**Table of films with (10-10) faces with density of states near the Fermi level, work function and mean nearest-neighbour distance**

I computed density of states near the Fermi level, work function and mean nearest-neighbour distance for 17 films with (10-10) faces with PBEsol, using GPAW. The results are in the table.

| crystal | crystal structure | film | DOS within 0.2 eV of the Fermi level (states/eV per atom) | work function (eV) | mean nearest-neighbour distance (Å) |
|---|---|---|---|---|---|
| WMoGe2(10-10) | P-3m1 | 5.4 Å | 0.61 | 4.8 | 2.5890 |
| PtPb(10-10) | NiAs type | 7.5 Å | 0.64 | 4.0 | 2.7489 |
| Ta4Nb2C3(10-10) | – | 8 Å, Nb at the surface | 0.77 | 3.3 | 2.1363 |
| TaCu2Sn(10-10) | – | 7 Å, Ta at the surface | 1.11 | 4.8 | 2.4885 |
| AlCu(10-10) | R-3m | 4.0 Å | 0.47 | 4.5 | 2.4783 |
| Au3S2O(10-10) | – | 10 Å, O at the surface | 0.33 | 5.8 | 2.2543 |
| Al(10-10) | hcp | 7.4 Å | 0.42 | 4.3 | 2.8282 |
| ScAuGe(10-10) | P6_3mc | 14.9 Å | 0.41 | 4.9 | 2.6575 |
| FePd(10-10) | NiAs type | 9.2 Å | 0.81 | 4.9 | 2.5615 |
| CuAuSn2(10-10) | P-3m1 | 14.7 Å | 0.44 | 4.3 | 2.6414 |
| Ni3Te4Cl2(10-10) | – | 10 Å, Cl at the surface | 0.54 | 5.5 | 2.4522 |
| Ti3Be2Ga(10-10) | P-3m1 | 11.0 Å | 1.05 | 3.6 | 2.4671 |
| TiTaC2(10-10) | R-3m | 5.4 Å | 0.64 | 4.3 | 2.0149 |
| Ti(10-10) | hcp | 10.1 Å | 1.61 | 3.9 | 2.8067 |
| Co2Cu(10-10) | P-3m1 | 8.5 Å | 0.87 | 4.6 | 2.3862 |
| CuPd(10-10) | – | 9 Å, Cu at the surface | 0.79 | 4.9 | 2.5283 |
| Zn3In2(10-10) | – | 11 Å, In at the surface | 0.35 | 3.7 | 2.5860 |

Au3S2O(10-10) has the largest work function in the table, 5.8 eV. Ta4Nb2C3(10-10) has the smallest, 3.3 eV. Sorting by density of states near the Fermi level gives no clear order in the work function.